Volume per atom, transverse speed of sound and density of states near the Fermi level of crystals that contain hafnium

The table below contains 15 crystals that contain hafnium. For each of them it gives the volume per atom, transverse speed of sound and density of states near the Fermi level, which were calculated with PBEsol using Quantum ESPRESSO.

```
crystal,volume per atom (Å³),transverse speed of sound (km/s),DOS within 0.2 eV of the Fermi level (states/eV per atom)
HfW2 (cubic Laves),17.87,2.418,0.415
Hf2TiN3 (I4/mmm),10.82,3.876,0.334
Hf3CuN4 (Pm-3m),11.00,3.521,0.287
HfNi2 (cubic Laves),13.28,2.743,0.634
Hf2TiC3 (Immm),11.52,4.172,0.147
HfNiRuSi2 (I-4m2),14.12,3.205,0.453
ZrHf3N4 (P4/mmm),11.47,3.705,0.295
Zr3HfCN3 (Pm-3m),11.91,4.423,0.281
ZrHfGe2 (P4/mmm),19.55,2.408,0.247
HfZn3 (Cu3Au type),15.64,2.248,0.592
Zr2HfTiN4 (P4/mmm),11.16,4.447,0.377
HfTi2N3 (I4/mmm),10.13,4.599,0.360
HfTi2C3 (I4/mmm),10.77,4.806,0.141
HfN (zinc blende),14.41,2.813,0.320
HfN (WC type),11.69,3.312,0.751
```

Of all crystals in the table, HfTi2C3 has the highest transverse speed of sound (4.806 km/s) and HfZn3 the lowest (2.248 km/s). As a general tendency, the volume per atom is smaller where the transverse speed of sound is higher.

Not every pair follows the trend. Zr3HfCN3, whose transverse speed of sound is higher than that of Hf3CuN4 (4.423 km/s versus 3.521 km/s), has a volume per atom of 11.91 Å³, which is larger than the 11.00 Å³ found for Hf3CuN4. Likewise, Zr2HfTiN4 has a higher transverse speed of sound than Hf2TiN3 (4.447 km/s and 3.876 km/s), yet the volume per atom of Zr2HfTiN4 (11.16 Å³) is larger than the volume per atom of Hf2TiN3 (10.82 Å³). Among the crystals, 5 contain titanium. Their mean transverse speed of sound is 4.380 km/s, compared with 3.080 km/s for the others.